# Crystals of space group Pm-3m and their calculated formation energy, volume per atom and Young's modulus

The formation energy, volume per atom and Young's modulus given below for 12 crystals of space group Pm-3m come from calculations with PBEsol in the unnamed code.

```json
[
  {"crystal": "Cd8CuPt3", "formation energy (eV/atom)": -0.0935, "volume per atom (Å³)": 20.737, "Young's modulus (GPa)": 35.2},
  {"crystal": "Ba3ZnO", "formation energy (eV/atom)": -1.0479, "volume per atom (Å³)": 30.965, "Young's modulus (GPa)": 37.5},
  {"crystal": "Sr3SnO", "formation energy (eV/atom)": -1.5835, "volume per atom (Å³)": 26.400, "Young's modulus (GPa)": 93.0},
  {"crystal": "La4SeS3", "formation energy (eV/atom)": -2.1854, "volume per atom (Å³)": 25.187, "Young's modulus (GPa)": 108.8},
  {"crystal": "Ca3SnO", "formation energy (eV/atom)": -1.7037, "volume per atom (Å³)": 21.766, "Young's modulus (GPa)": 117.4},
  {"crystal": "Mg3SnO", "formation energy (eV/atom)": -1.0918, "volume per atom (Å³)": 16.439, "Young's modulus (GPa)": 121.1},
  {"crystal": "Co3RuSi8", "formation energy (eV/atom)": -0.5032, "volume per atom (Å³)": 13.069, "Young's modulus (GPa)": 144.0},
  {"crystal": "Ti3AlC", "formation energy (eV/atom)": -0.6474, "volume per atom (Å³)": 14.197, "Young's modulus (GPa)": 265.9},
  {"crystal": "Sc3TiN4", "formation energy (eV/atom)": -2.0268, "volume per atom (Å³)": 10.584, "Young's modulus (GPa)": 437.8},
  {"crystal": "Zr4C3N", "formation energy (eV/atom)": -1.2252, "volume per atom (Å³)": 12.493, "Young's modulus (GPa)": 440.6},
  {"crystal": "TaW3C4", "formation energy (eV/atom)": -0.0297, "volume per atom (Å³)": 10.409, "Young's modulus (GPa)": 445.8},
  {"crystal": "Hf3TaC4", "formation energy (eV/atom)": -0.9446, "volume per atom (Å³)": 11.840, "Young's modulus (GPa)": 505.8}
]
```

At one end of the range sits Hf3TaC4, whose Young's modulus is 505.8 GPa, and at the other end sits Cd8CuPt3, with 35.2 GPa. The volume per atom and the Young's modulus broadly move in opposite directions: a larger volume per atom usually comes with a lower Young's modulus. A counterexample is Sr3SnO, whose volume per atom (26.400 Å³) is larger than that of Cd8CuPt3 (20.737 Å³) but whose Young's modulus (93.0 GPa) is higher than the value for Cd8CuPt3 (35.2 GPa). The 4 crystals that contain carbon have a mean Young's modulus of 414.5 GPa, compared with 136.8 GPa for the others. The Young's modulus drops steadily along Mg3SnO 121.1 GPa, Ca3SnO 117.4 GPa, Sr3SnO 93.0 GPa, as one element is replaced by the next heavier member of its group.